**Calculated elastic constant C13, elastic constant C44 and mean nearest-neighbour distance of crystals that contain aluminium**

We calculated elastic constant C13, elastic constant C44 and mean nearest-neighbour distance for 14 crystals that contain aluminium with MACE-MPA-0. MACE was used for all runs. The results are listed below.

| crystal | structure | C13 (GPa) | C44 (GPa) | mean nearest-neighbour distance (Å) |
|---|---|---|---|---|
| AlAgSiS4 | I-4 | 36 | 22.29 | 2.223 |
| AlBi3O6 | R3 | 44 | 13.90 | 2.076 |
| Al6Ni3Ag | P-3m1 | 68 | 64.41 | 2.485 |
| Al2CoAg | P3m1 | 75 | 31.67 | 2.612 |
| Sc2AlGa3N6 | P31m | 86 | 62.15 | 1.957 |
| Al2Cd3O6 | R3m | 92 | 9.64 | 2.040 |
| HfAlCN | R3m | 98 | 34.78 | 2.179 |
| Al2Pt | P4/mmm | 99 | 40.14 | 2.582 |
| ScAlBi2O6 | P4/mmm | 101 | 84.14 | 2.086 |
| Al5CoW2 | P4/mmm | 108 | 89.56 | 2.630 |
| HfAl2SnO6 | P4/mmm | 123 | 127.81 | 1.995 |
| AlCoRu | I4mm | 139 | 127.53 | 2.504 |
| TiAl2Rh | P4/mmm | 146 | 103.47 | 2.742 |
| NbAlCoRh | P4mm | 164 | 91.83 | 2.562 |

Where the elastic constant C13 is higher, the elastic constant C44 is mostly higher too. The tendency does not hold for Al2Cd3O6 and Al6Ni3Ag. Here Al2Cd3O6 has the higher elastic constant C13, 92 GPa against 68 GPa, but a lower elastic constant C44, 9.64 GPa against 64.41 GPa. The elastic constant C44 ranges from 9.64 GPa for Al2Cd3O6 to 127.81 GPa for HfAl2SnO6.

Not all of these crystals are known to be makeable. The calculations do not settle this, and some exist only on paper.